Calculated formation energy, maximum atomic spin moment, mean nearest-neighbour distance and density for crystals of space group R32

Calculations with PBE in VASP gave formation energy, maximum atomic spin moment, mean nearest-neighbour distance and density for 10 crystals of space group R32, as tabulated below.

```
crystal,formation energy (eV/atom),max. spin moment of an atom (μB),mean nearest-neighbour distance (Å),density (g/cm³)
LuAl2FeO6,-2.613,3.9,1.9275,6.454
LaAl2FeO6,-2.564,3.9,1.9654,5.485
GdGa3B4O12,-2.361,6.8,1.5198,4.984
TiFeO3,-2.192,3.6,1.9904,4.789
LaFe2SbO6,-1.718,2.9,2.0489,6.705
CrCoO3,-1.508,2.5,1.9379,5.726
CrSbO3,-1.395,2.8,2.0875,5.865
LiFe2CuO6,-1.057,2.0,1.8854,5.038
FeNiO3,-1.034,1.9,1.9180,5.828
Fe6TeSe5,-0.152,2.7,2.4707,6.715
```

Maximum atomic spin moment is largest for GdGa3B4O12 (6.8 μB) and smallest for FeNiO3 (1.9 μB). Crystals with a higher formation energy mostly have a smaller maximum atomic spin moment. An exception: Fe6TeSe5 has a formation energy of -0.152 eV/atom against -1.057 eV/atom for LiFe2CuO6, so the higher value, but a maximum atomic spin moment of 2.7 μB against 2.0 μB, which is larger.